This entry records the effective hole mass and band gap of 11 crystals that contain germanium. The values came from LDA calculations run in SIESTA. Before these runs, the structures had been relaxed using r2SCAN. The mean atomic mass was added from the formula and did not come from the calculations.

| crystal | structure | hole mass (mₑ) | band gap (eV) | mean atomic mass (u) |
|---|---|---|---|---|
| Si5GeN8 | Pm | 1.028 | 3.913 | 23 |
| Al4GeO8 | C2/m | 4.141 | 3.863 | 24 |
| Si3GeO8 | Pmmm | 1.253 | 3.818 | 24 |
| GeO2 | Pbca | 4.445 | 1.820 | 35 |
| Ga4GeO8 | C2/m | 3.042 | 2.132 | 37 |
| ZnCdGe2O6 | R3 | 1.853 | 1.230 | 42 |
| Zr3Ge3N8 | P-6 | 1.219 | 1.384 | 43 |
| MgAg2GeSe4 | I-4 | 0.195 | 0.436 | 79 |
| Ti4NiPt3Ge4 | R3m | 0.794 | 0.820 | 94 |
| Zr4NiPt3Ge4 | R3m | 0.493 | 0.883 | 108 |
| Hf4NiPt3Ge4 | R3m | 0.424 | 0.800 | 137 |

A larger effective hole mass tended to go with a larger band gap in this table. Against this tendency, the band gap of GeO2 (1.820 eV) was smaller than that of Si5GeN8 (3.913 eV), even though GeO2 had the larger effective hole mass (4.445 mₑ against 1.028 mₑ). Mean effective hole mass: 2.947 mₑ for the 5 crystals that contain oxygen, 0.692 mₑ for the others.